# A comparison of change in volume per atom, distance to the site's neighbours and density of states near the Fermi level across silver-doped crystals that contain rhodium

The change in volume per atom, distance to the site's neighbours and density of states near the Fermi level of 7 silver-doped crystals that contain rhodium are given in the table below. None of these values is measured: each was calculated with PBEsol in VASP 6.6.1.

| crystal | crystal structure | defect | change in volume (%) | mean distance to neighbours (Å) | DOS within 0.4 eV of the Fermi level (states/eV per atom) |
|---|---|---|---|---|---|
| LiRh2As | Heusler | Ag-doped, cell of 32 atoms | 1.50 | 2.58 | 0.54 |
| FeRh | CsCl type | Ag-doped, cell of 32 atoms | 0.61 | 2.61 | 1.09 |
| Al2CuRh | Pmm2 | Ag-doped, cell of 24 atoms | 1.77 | 2.66 | 0.32 |
| Al3NiPtRh | Amm2 | Ag-doped, cell of 24 atoms | 2.40 | 2.67 | 0.42 |
| Rh | fcc | Ag-doped, cell of 27 atoms | 0.79 | 2.71 | 1.40 |
| Pt5Rh3 | I4/mmm | Ag-doped, cell of 32 atoms | 0.25 | 2.75 | 1.54 |
| Rh2IrSn | I4/mmm | Ag-doped, cell of 32 atoms | 0.56 | 2.83 | 0.85 |

Ag-doped Pt5Rh3 comes out with the highest density of states near the Fermi level in the table, 1.54 states/eV per atom, whilst Ag-doped Al2CuRh has the lowest density of states near the Fermi level, 0.32 states/eV per atom. Broadly speaking, the change in volume per atom falls as the density of states near the Fermi level rises, though there are some exceptions. Ag-doped Rh goes against this. Its density of states near the Fermi level is higher than that of Ag-doped Rh2IrSn (1.40 states/eV per atom against 0.85 states/eV per atom), yet its change in volume per atom is larger (0.79 % against 0.56 %).